# Table of band gap, electron affinity and ionisation energy for films with (100) faces

Listed here are 12 films with (100) faces together with their band gap, electron affinity and ionisation energy, as calculated in GPAW at the HSE06@PBE level. Structural relaxation was carried out separately, with PBEsol, before these values were calculated.

```
crystal          crystal structure    film  band gap (eV)  electron affinity (eV)  ionisation energy (eV)
SrCa2F6(100)                I4/mmm   3.9 Å           7.94                   1.063                     9.0
Na2MgCl4(100)                 Pbam  17.2 Å           5.23                   2.539                     7.8
NbGaO4(100)                  I-4m2   7.6 Å           4.91                   3.502                     8.4
ZnCl2(100)                  Pna2_1   9.6 Å           4.76                   3.426                     8.2
GaAlN2(100)                 Pmn2_1   4.7 Å           2.89                   3.445                     6.3
CsRbO2(100)                   Imm2   4.2 Å           2.42                   0.813                     3.2
Nb2SeCO2(100)                 P2_1   5.4 Å           1.93                   3.583                     5.5
Al2GaAs2P(100)                Imm2   7.9 Å           1.81                   3.929                     5.7
AlInAg2Se4(100)                I-4  12.0 Å           1.29                   5.105                     6.4
Al4GaP5(100)                   I-4   4.3 Å           1.27                   4.920                     6.2
AlGaInAs3(100)                Imm2   6.2 Å           0.73                   4.603                     5.3
Al3BiAs2(100)                I-4m2  10.4 Å           0.65                   4.198                     4.8
```

The band gap is largest for SrCa2F6(100), at 7.94 eV, and smallest for Al3BiAs2(100), at 0.65 eV. On the whole, the electron affinity tends to be smaller where the band gap is larger. NbGaO4(100) and CsRbO2(100) run against this trend. The band gap of NbGaO4(100) is larger (4.91 eV versus 2.42 eV), while its electron affinity is larger (3.502 eV versus 0.813 eV). AlInAg2Se4(100) and Al3BiAs2(100) also run against the trend: AlInAg2Se4(100) has the larger band gap (1.29 eV against 0.65 eV), yet its electron affinity of 5.105 eV is larger than that of Al3BiAs2(100) (4.198 eV). The 6 crystals that contain aluminium have a mean band gap of 1.44 eV. For the remainder the mean is 4.53 eV.